Table: maximum atomic spin moment and gap between filled and empty levels of point defects in crystals that contain oxygen

This table holds maximum atomic spin moment and gap between filled and empty levels of 7 point defects in crystals that contain oxygen, each computed with HSE06 using VASP. The crystal structures had been relaxed with r2SCAN before these calculations.

```
crystal,crystal structure,defect,max. spin moment of an atom (μB),gap between filled and empty levels (eV)
AlCuO2,P6_3/mmc,"As-doped, cell of 32 atoms",0.2,0.0
Mg2SiO4,P-3m1,"In-doped, cell of 42 atoms",0.3,0.7
MgMnTeO6,P312,"O vacancy, cell of 26 atoms",3.3,1.6
MgZnSiO4,Cm,"Si vacancy (site 2 of 2), cell of 27 atoms",1.5,1.0
MgZnCdO3,Cm,16.7% Ag,0.4,1.2
PbTiO3,P4mm,"Sc-doped, cell of 40 atoms",0.3,0.3
La2MgGeO6,R-3,"Sb-doped, cell of 70 atoms",0.4,1.3
```

The maximum atomic spin moment is largest for the O vacancy in MgMnTeO6 and smallest for As-doped AlCuO2, at 3.3 μB and 0.2 μB. As a rule, though not without exceptions, a crystal with a larger gap between filled and empty levels also has a larger maximum atomic spin moment. Not every pair follows this. For Sb-doped La2MgGeO6 the gap between filled and empty levels is 1.3 eV, for the Si vacancy in MgZnSiO4 it is 1.0 eV, yet the maximum atomic spin moment of Sb-doped La2MgGeO6, at 0.4 μB, is smaller than the 1.5 μB of the Si vacancy in MgZnSiO4.